Table of mean nearest-neighbour distance and band gap for crystals that contain sodium

Listed below are the mean nearest-neighbour distance and band gap of 14 crystals that contain sodium. The numbers come from calculations with PBE as the method and Quantum ESPRESSO as the code.

```json
[
  {"crystal": "Na2YAuF6", "structure": "Fm-3m", "mean nearest-neighbour distance (Å)": 2.41, "band gap (eV)": 0.8},
  {"crystal": "Na2PtC2", "structure": "P-3m1", "mean nearest-neighbour distance (Å)": 1.98, "band gap (eV)": 0.3},
  {"crystal": "NaAgO", "structure": "I4/mmm", "mean nearest-neighbour distance (Å)": 2.17, "band gap (eV)": 1.3},
  {"crystal": "NaLiGaH2", "structure": "I4mm", "mean nearest-neighbour distance (Å)": 1.90, "band gap (eV)": 0.0},
  {"crystal": "NaGe2N3", "structure": "Cmc2_1", "mean nearest-neighbour distance (Å)": 1.93, "band gap (eV)": 2.3},
  {"crystal": "NaTi2BiO6", "structure": "C2/m", "mean nearest-neighbour distance (Å)": 1.95, "band gap (eV)": 2.8},
  {"crystal": "NaLaAsI", "structure": "P4/mmm", "mean nearest-neighbour distance (Å)": 3.09, "band gap (eV)": 0.2},
  {"crystal": "NaInO", "structure": "half-Heusler", "mean nearest-neighbour distance (Å)": 2.65, "band gap (eV)": 0.0},
  {"crystal": "NaLiO", "structure": "P6_3/mmc", "mean nearest-neighbour distance (Å)": 2.14, "band gap (eV)": 2.8},
  {"crystal": "Na3InO2", "structure": "Pmmm", "mean nearest-neighbour distance (Å)": 2.29, "band gap (eV)": 0.0},
  {"crystal": "NaCrSeS", "structure": "R3m", "mean nearest-neighbour distance (Å)": 2.58, "band gap (eV)": 0.9},
  {"crystal": "NaTlI2", "structure": "P4/mmm", "mean nearest-neighbour distance (Å)": 3.59, "band gap (eV)": 2.2},
  {"crystal": "Na4BrCl3", "structure": "I4/mmm", "mean nearest-neighbour distance (Å)": 2.86, "band gap (eV)": 4.7},
  {"crystal": "Na2PbO2", "structure": "C2/c", "mean nearest-neighbour distance (Å)": 2.22, "band gap (eV)": 1.9}
]
```

In these data the mean nearest-neighbour distance does not follow the band gap in any evident way. Of all crystals in the table, NaTlI2 has the largest mean nearest-neighbour distance, at 3.59 Å, and NaLiGaH2 the smallest, at 1.90 Å. As is usual for PBE, the calculated band gaps are likely to be smaller than measured ones.